For this exercise we calculated the formation energies of 14 crystals of space group C2/m with PBE, using CP2K, and collected the results in the table. No calculation is behind the mean atomic mass. The formula of each crystal determines it.

```
crystal,formation energy (eV/atom),mean atomic mass (u)
AlGa6N7,-0.18,38.8
Pb4Te2SeS,-0.47,149.4
Hf3Ta9In10,0.11,150.6
Al5Co2Ru3,-0.62,55.6
Ti7C2N5,-1.58,30.7
NbAlO4,-2.81,30.6
Ni3Bi2S2,-0.30,94.0
Ni3Cu5Pt2,-0.08,88.4
Pb5SeS4,-0.56,124.3
Sr4MgZnB4O12,-2.63,30.7
BaHfAu8Sb4,-0.15,169.9
Zr5HfN6,-1.82,59.9
Bi4AsBrO4,-0.87,105.5
HfTi2N3,-1.81,52.7
```

Compare the formation energy with the mean atomic mass: where one is higher, the other is usually higher too. The tendency does not hold for AlGa6N7 and Bi4AsBrO4. The formation energy of AlGa6N7 is higher, −0.18 eV/atom against −0.87 eV/atom, but its mean atomic mass, 38.8 u, is lower than that of Bi4AsBrO4, 105.5 u.